The table below lists the maximum gap near the Fermi level and change in volume per atom of 13 point defects in crystals that contain hafnium. I calculate all values with r2SCAN in the unnamed plane-wave code.

<table>
<tr><th>crystal</th><th>crystal structure</th><th>defect</th><th>max. gap near the Fermi level (eV)</th><th>change in volume (%)</th></tr>
<tr><td>ThHf2O6</td><td>P-31m</td><td>16.7% N</td><td>2.82</td><td>2.16</td></tr>
<tr><td>HfSi5C6</td><td>Pm</td><td>B-doped, cell of 24 atoms</td><td>0.96</td><td>1.96</td></tr>
<tr><td>Zr2HfTiO8</td><td>P2</td><td>S-doped, cell of 48 atoms</td><td>2.83</td><td>1.11</td></tr>
<tr><td>Hf3N4</td><td>I-43d</td><td>Ca-doped, cell of 28 atoms</td><td>1.62</td><td>1.01</td></tr>
<tr><td>SrHfO3</td><td>I4/mcm</td><td>Ba-doped, cell of 40 atoms</td><td>4.64</td><td>0.85</td></tr>
<tr><td>HfTi2Pt4Sb4</td><td>I-42m</td><td>Zr-doped, cell of 44 atoms</td><td>1.06</td><td>0.71</td></tr>
<tr><td>HfSnO4</td><td>Pmma</td><td>6.25% N</td><td>1.62</td><td>0.69</td></tr>
<tr><td>Hf3Ge3N8</td><td>Imm2</td><td>O-doped, cell of 28 atoms</td><td>1.16</td><td>0.45</td></tr>
<tr><td>Ba2ZrHfO6</td><td>P4/mmm</td><td>Cd-doped, cell of 40 atoms</td><td>2.97</td><td>-0.30</td></tr>
<tr><td>HfO2</td><td>Pca2_1</td><td>H-doped, cell of 24 atoms</td><td>3.43</td><td>-0.42</td></tr>
<tr><td>ZrHf3O8</td><td>Amm2</td><td>Nb-doped, cell of 24 atoms</td><td>3.33</td><td>-0.53</td></tr>
<tr><td>HfCu2Se3</td><td>C2/m</td><td>P-doped, cell of 24 atoms</td><td>0.44</td><td>-1.67</td></tr>
<tr><td>Ba3ZrHf2O9</td><td>P4/mmm</td><td>Fe-doped, cell of 30 atoms</td><td>0.74</td><td>-2.56</td></tr>
</table>

Ba-doped SrHfO3 has the largest maximum gap near the Fermi level in the table, 4.64 eV, and P-doped HfCu2Se3 the smallest, 0.44 eV. Between the change in volume per atom and the maximum gap near the Fermi level, this table shows no clear relation. Averaged over the crystals that contain oxygen, 8 in all, the maximum gap near the Fermi level is 2.80 eV. For the rest it is 1.05 eV.